For 14 crystals of the CsCl type, the table gives the lattice parameter a and elastic constant C12 as calculated with EAM in LAMMPS.

| crystal | a (Å) | C12 (GPa) |
|---|---|---|
| AlCo | 2.80 | 104.59 |
| CuAg | 3.09 | 117.25 |
| FePd | 2.97 | 161.99 |
| FeCo | 2.83 | 170.97 |
| TiAu | 3.31 | 131.13 |
| ZrCu | 3.19 | 97.29 |
| TaW | 3.23 | 188.12 |
| AlNi | 2.83 | 143.13 |
| MgAu | 3.37 | 103.21 |
| TiNi | 3.05 | 121.50 |
| CuPd | 3.01 | 146.09 |
| TiMo | 3.20 | 134.08 |
| AlPt | 3.14 | 122.67 |
| TiAg | 3.29 | 125.73 |

The lattice parameter a does not follow the elastic constant C12 in any recognisable way within this table. Although the elastic constant C12 of AlCo (104.59 GPa) is close to that of MgAu (103.21 GPa), their lattice parameters a differ clearly, at 2.80 Å and 3.37 Å. Of the crystals in the table, MgAu has the largest lattice parameter a, 3.37 Å, and AlCo the smallest lattice parameter a, 2.80 Å. The 3 crystals that contain aluminium have a mean lattice parameter a of 2.92 Å, the others one of 3.14 Å.